The table gives the volume per atom and formation energy of 6 crystals of space group R3m, all of which I computed at the PBE+D3 level using CP2K.

| crystal | volume per atom (Å³) | formation energy (eV/atom) |
|---|---|---|
| ZnGeN2 | 11.93 | −0.09 |
| AlIn3SbN3 | 18.47 | 0.05 |
| GaBSbAs | 20.90 | 0.06 |
| AlCuAsBr | 21.61 | −0.11 |
| Ga6InSb5As2 | 28.79 | −0.19 |
| AlInSbAs | 29.32 | −0.18 |

As a rule, though not without exceptions, the crystals with a larger volume per atom are those whose formation energy is lower. Compare GaBSbAs and ZnGeN2. The volume per atom of GaBSbAs is larger (20.90 Å³ against 11.93 Å³), but its formation energy is higher (0.06 eV/atom against −0.09 eV/atom), contrary to the tendency. I find the highest formation energy for GaBSbAs and the lowest for Ga6InSb5As2, at 0.06 eV/atom and −0.19 eV/atom respectively.